Point defects in crystals that contain oxygen: maximum shift of a host atom and outward shift of the neighbours

Below are PBEsol results for 15 point defects in crystals that contain oxygen. The calculations were run in the unnamed code and give the maximum shift of a host atom and outward shift of the neighbours of each crystal.

\begin{tabular}{lrrrr}
\hline
crystal & crystal structure & defect & max. shift of a host atom (Å) & mean outward shift of neighbours (Å) \\
\hline
La3NbO7 & Cmcm & Nb vacancy, cell of 43 atoms & 0.386 & 0.29 \\
ThZrTiO6 & Cm & Th vacancy, cell of 35 atoms & 0.354 & 0.22 \\
CdSbO3 & R3 & Cd vacancy (site 2 of 2), cell of 29 atoms & 0.370 & 0.17 \\
LuScB2O6 & R-3 & Sc vacancy, cell of 39 atoms & 0.181 & 0.17 \\
Ba2NbGaO6 & P4/mmm & O vacancy (next to 2 Ga), cell of 29 atoms & 0.128 & 0.13 \\
Li3AlGa2O6 & Cm & O vacancy (site 2 of 4), cell of 35 atoms & 0.347 & 0.11 \\
Ba3Sn2PbO9 & P-3m1 & Ba vacancy (site 2 of 2), cell of 29 atoms & 0.156 & 0.07 \\
K2TaNbO6 & Cm & O vacancy (site 2 of 4), cell of 29 atoms & 0.122 & 0.07 \\
In2Ag2SO3 & Pm & Ag vacancy (next to 2 O), cell of 31 atoms & 0.513 & 0.04 \\
Li4Fe3CoO8 & C2/m & O vacancy (site 2 of 3), cell of 31 atoms & 0.206 & 0.04 \\
Mg2Al3GaO8 & Cm & O vacancy (site 6 of 6), cell of 55 atoms & 0.098 & 0.00 \\
Ba2ZrSnO6 & P4/mmm & O vacancy (next to 2 Zr), cell of 29 atoms & 0.063 & 0.00 \\
ZrHf3O8 & Amm2 & O vacancy (site 4 of 6), cell of 23 atoms & 0.076 & -0.07 \\
SiGeO4 & I4\_1md & O vacancy (next to 2 Ge and 1 Si), cell of 47 atoms & 0.475 & -0.14 \\
Pb2TeO5 & C2/m & Te-on-Pb antisite (site 2 of 2), cell of 32 atoms & 1.174 & -0.16 \\
\hline
\end{tabular}

- Of all crystals listed, the Nb vacancy in La3NbO7 has the largest outward shift of the neighbours (0.29 Å). The Te-on-Pb antisite in Pb2TeO5 has the smallest outward shift of the neighbours (-0.16 Å).
- Within this set, the maximum shift of a host atom does not follow the outward shift of the neighbours in any evident way.
- Of the crystals listed, 3 contain niobium. These have a mean outward shift of the neighbours of 0.16 Å, compared with 0.04 Å for the remainder.